Table of distance to the site's neighbours and maximum atomic spin moment for point defects in crystals that contain oxygen

Here I have collected distance to the site's neighbours and maximum atomic spin moment for 9 point defects in crystals that contain oxygen. All values were calculated with SCAN, using VASP 6.6.1.

| crystal | crystal structure | defect | mean distance to neighbours (Å) | max. spin moment of an atom (μB) |
|---|---|---|---|---|
| InGaZnO4 | R3m | 25% N | 2.1740 | 0.7 |
| Mg7ZnO8 | P2/m | 14.3% Li | 2.1294 | 0.2 |
| SnSiO4 | Cmmm | 12.5% N | 2.0599 | 0.6 |
| MgAlGaO4 | R3m | 25% N | 2.0352 | 0.7 |
| MoO2 | P4_2/mnm | Ta-doped, cell of 24 atoms | 1.9888 | 2.0 |
| NbCrO4 | I-4m2 | 25% N | 1.9607 | 2.2 |
| SiGe2SnO8 | Imm2 | 16.7% B | 1.9019 | 0.7 |
| WMoO6 | P4mm | 16.7% N | 1.7999 | 0.5 |
| MgCO3 | R-3c | N-doped, cell of 30 atoms | 1.3095 | 0.6 |

NbCrO4 with 25% N has the largest maximum atomic spin moment here, at 2.2 μB, and Mg7ZnO8 with 14.3% Li the smallest, at 0.2 μB. Across these crystals, the maximum atomic spin moment does not follow the distance to the site's neighbours in any obvious way. For the 3 entries that contain magnesium, the mean maximum atomic spin moment is 0.5 μB. The remaining entries give 1.1 μB.